**Films that contain phosphorus: mean nearest-neighbour distance and surface energy**

The mean nearest-neighbour distance and surface energy given here for 14 films that contain phosphorus are calculated values (r2SCAN+D3(BJ), the unnamed code).

<table>
<tr><th>crystal</th><th>crystal structure</th><th>film</th><th>mean nearest-neighbour distance (Å)</th><th>surface energy (J/m²)</th></tr>
<tr><td>In5AsP3N(010)</td><td>Imm2</td><td>4.1 Å</td><td>2.3812</td><td>0.69</td></tr>
<tr><td>In6SbAs2P3(10-10)</td><td>P31m</td><td>6.5 Å</td><td>2.5654</td><td>0.69</td></tr>
<tr><td>Al2SbP(11-20)</td><td>R3m</td><td>10.3 Å</td><td>2.4177</td><td>0.79</td></tr>
<tr><td>GaIn2AsP2(010)</td><td>Cc</td><td>12.3 Å</td><td>2.4258</td><td>0.83</td></tr>
<tr><td>GaInAsP(11-20)</td><td>R3m</td><td>12.4 Å</td><td>2.4089</td><td>0.84</td></tr>
<tr><td>GaInP2(11-20)</td><td>P3m1</td><td>6.0 Å</td><td>2.3780</td><td>0.85</td></tr>
<tr><td>AlGa4P5(100)</td><td>Imm2</td><td>3.9 Å</td><td>2.2774</td><td>0.88</td></tr>
<tr><td>LiZnP(110)</td><td>half-Heusler</td><td>18.3 Å</td><td>2.4251</td><td>0.92</td></tr>
<tr><td>AlGa2P3(010)</td><td>Imm2</td><td>11.7 Å</td><td>2.3302</td><td>1.04</td></tr>
<tr><td>GaAlP2(110)</td><td>I-42d</td><td>9.6 Å</td><td>2.3330</td><td>1.14</td></tr>
<tr><td>BeSnP2(110)</td><td>I-42d</td><td>9.5 Å</td><td>2.2351</td><td>1.18</td></tr>
<tr><td>ZnP2(010)</td><td>Pna2_1</td><td>5.1 Å</td><td>2.2094</td><td>1.22</td></tr>
<tr><td>Ca2PN3(001)</td><td>Cmce</td><td>16.8 Å</td><td>1.8798</td><td>1.53</td></tr>
<tr><td>RuP3(001)</td><td>P-1</td><td>3.6 Å</td><td>2.2285</td><td>1.74</td></tr>
</table>

BeSnP2(110) and RuP3(001) have nearly the same mean nearest-neighbour distance (2.2351 Å and 2.2285 Å) but clearly different values of surface energy (1.18 J/m² and 1.74 J/m²). A larger mean nearest-neighbour distance is mostly accompanied by a lower surface energy in this table. An exception is LiZnP(110): its mean nearest-neighbour distance is larger than that of In5AsP3N(010) (2.4251 Å against 2.3812 Å), yet its surface energy is higher (0.92 J/m² against 0.69 J/m²).